Table of work function and density of states near the Fermi level for films that contain molybdenum

The table holds work function and density of states near the Fermi level for 16 films that contain molybdenum. The values come from r2SCAN calculations run in the unnamed plane-wave code. The crystal structures were relaxed beforehand with PBE.

```json
[
  {"crystal": "VNi4Mo(110)", "crystal structure": "C2/m", "film": "7.4 Å", "work function (eV)": 4.56, "DOS within 0.2 eV of the Fermi level (states/eV per atom)": 0.999},
  {"crystal": "W5Mo2(100)", "crystal structure": "Fmmm", "film": "4.8 Å", "work function (eV)": 4.16, "DOS within 0.2 eV of the Fermi level (states/eV per atom)": 0.893},
  {"crystal": "NiMoSi(110)", "crystal structure": "half-Heusler", "film": "9.9 Å", "work function (eV)": 4.93, "DOS within 0.2 eV of the Fermi level (states/eV per atom)": 0.754},
  {"crystal": "CoMo2S4(001)", "crystal structure": "C2/m", "film": "10.8 Å", "work function (eV)": 5.27, "DOS within 0.2 eV of the Fermi level (states/eV per atom)": 0.717},
  {"crystal": "Co6MoSi6(10-11)", "crystal structure": "P6/mmm", "film": "7.3 Å", "work function (eV)": 5.01, "DOS within 0.2 eV of the Fermi level (states/eV per atom)": 0.693},
  {"crystal": "WMoSi2Ge2(100)", "crystal structure": "Cmmm", "film": "7.0 Å", "work function (eV)": 4.34, "DOS within 0.2 eV of the Fermi level (states/eV per atom)": 0.606},
  {"crystal": "MoSiGe(100)", "crystal structure": "Pmn2_1", "film": "5.1 Å", "work function (eV)": 4.65, "DOS within 0.2 eV of the Fermi level (states/eV per atom)": 0.574},
  {"crystal": "Mo5P4C(10-10)", "crystal structure": "–", "film": "14 Å, C at the surface", "work function (eV)": 4.25, "DOS within 0.2 eV of the Fermi level (states/eV per atom)": 0.534},
  {"crystal": "WMoN2(100)", "crystal structure": "Imm2", "film": "8.6 Å", "work function (eV)": 4.45, "DOS within 0.2 eV of the Fermi level (states/eV per atom)": 0.508},
  {"crystal": "MoN(10-10)", "crystal structure": "P6_3/mmc", "film": "12.4 Å", "work function (eV)": 4.80, "DOS within 0.2 eV of the Fermi level (states/eV per atom)": 0.502},
  {"crystal": "NiMoP2(10-10)", "crystal structure": "P6_3/mmc", "film": "8.7 Å", "work function (eV)": 5.02, "DOS within 0.2 eV of the Fermi level (states/eV per atom)": 0.491},
  {"crystal": "VMoN2(10-10)", "crystal structure": "P6_3/mmc", "film": "7.3 Å", "work function (eV)": 4.60, "DOS within 0.2 eV of the Fermi level (states/eV per atom)": 0.472},
  {"crystal": "WMoSi4(100)", "crystal structure": "C2/m", "film": "12.2 Å", "work function (eV)": 4.56, "DOS within 0.2 eV of the Fermi level (states/eV per atom)": 0.415},
  {"crystal": "IrMoO5(010)", "crystal structure": "Amm2", "film": "9.8 Å", "work function (eV)": 5.34, "DOS within 0.2 eV of the Fermi level (states/eV per atom)": 0.297},
  {"crystal": "W2MoSi6(010)", "crystal structure": "Fmmm", "film": "15.7 Å", "work function (eV)": 4.63, "DOS within 0.2 eV of the Fermi level (states/eV per atom)": 0.250},
  {"crystal": "AlWMo2N4(010)", "crystal structure": "Cm", "film": "4.6 Å", "work function (eV)": 3.54, "DOS within 0.2 eV of the Fermi level (states/eV per atom)": 0.231}
]
```

Of all entries, VNi4Mo(110) has the highest density of states near the Fermi level, at 0.999 states/eV per atom, and AlWMo2N4(010) the lowest, at 0.231 states/eV per atom. Sorting by density of states near the Fermi level gives no recognisable order in work function. The mean density of states near the Fermi level is 0.748 states/eV per atom among the 3 crystals that contain nickel and 0.515 states/eV per atom among the rest.